Crystals of space group Fd-3m: bulk modulus, density and Debye temperature

Values for bulk modulus, density and Debye temperature of 10 crystals of space group Fd-3m come from PBEsol calculations run in VASP 6.6.1.

```
crystal   bulk modulus (GPa)  density (g/cm³)  elastic Debye temperature (K)
CsAlSe2                 30.6              3.5                         135.67
TaW                    265.5             18.3                         285.85
Nb                     182.8              8.5                         309.76
VW                     260.4             13.6                         320.34
MoO2                   107.9              6.3                         337.84
Ta2Zn2O7               149.4              7.6                         452.82
Co                     222.2              8.9                         470.66
Sn3N4                  176.7              7.4                         510.58
Zr3N4                  216.7              5.8                         533.77
LiAl                    49.9              1.8                         583.65
```

The highest density belongs to TaW (18.3 g/cm³) and the lowest to LiAl (1.8 g/cm³). Where the density is higher, the bulk modulus is mostly higher as well. Ta2Zn2O7 and Zr3N4 go against this: Ta2Zn2O7 has the higher density (7.6 g/cm³ vs 5.8 g/cm³), yet its bulk modulus is lower (149.4 GPa vs 216.7 GPa).